# Table of density of states near the Fermi level and work function for films that contain aluminium

The values in the table are computed ones: the density of states near the Fermi level and work function of 16 films that contain aluminium, from PBE runs in GPAW. Before these calculations, the structures had already been relaxed with PBEsol.

| crystal | crystal structure | film | DOS within 0.2 eV of the Fermi level (states/eV per atom) | work function (eV) |
|---|---|---|---|---|
| ZnAlGa2Cu2(110) | – | 8 Å, Zn at the surface | 0.32 | 4.3 |
| LiAl2Rh(110) | Heusler | 8.5 Å | 0.44 | 3.8 |
| AlIr(110) | CsCl type | 12.7 Å | 0.28 | 5.0 |
| Al12Mo(001) | Im-3 | 7.5 Å | 0.39 | 4.1 |
| TiAl3(100) | I4/mmm | 7.6 Å | 0.74 | 4.3 |
| Al2CuRu(110) | P4/mmm | 8.6 Å | 0.39 | 4.7 |
| MgAl2Si2(11-20) | – | 8 Å, Al at the surface | 0.12 | 4.2 |
| Al3CuPt(11-20) | P3m1 | 6.3 Å | 0.33 | 4.6 |
| Al2Cu3(001) | C2/m | 4.2 Å | 0.44 | 4.3 |
| Al2CoRu(110) | Heusler | 8.2 Å | 0.87 | 4.7 |
| AlB2As3(001) | – | 8 Å, B at the surface | 0.54 | 5.3 |
| Al5Cu(100) | Cmmm | 7.9 Å | 0.41 | 4.4 |
| Al2Co3Cu3(10-10) | R-3m | 5.8 Å | 0.88 | 4.2 |
| Y2AlRe2Sb(010) | Amm2 | 4.2 Å | 0.85 | 3.6 |
| Al6Co5Cu5Sn4(110) | – | 10 Å, Sn at the surface | 0.54 | 4.1 |
| AlInCO(11-20) | P3m1 | 8.5 Å | 0.15 | 4.3 |

In this table the work function and the density of states near the Fermi level show no clear relation to each other. Sorted from the largest work function to the smallest work function, the list starts with AlB2As3(001) at 5.3 eV and ends with Y2AlRe2Sb(010) at 3.6 eV.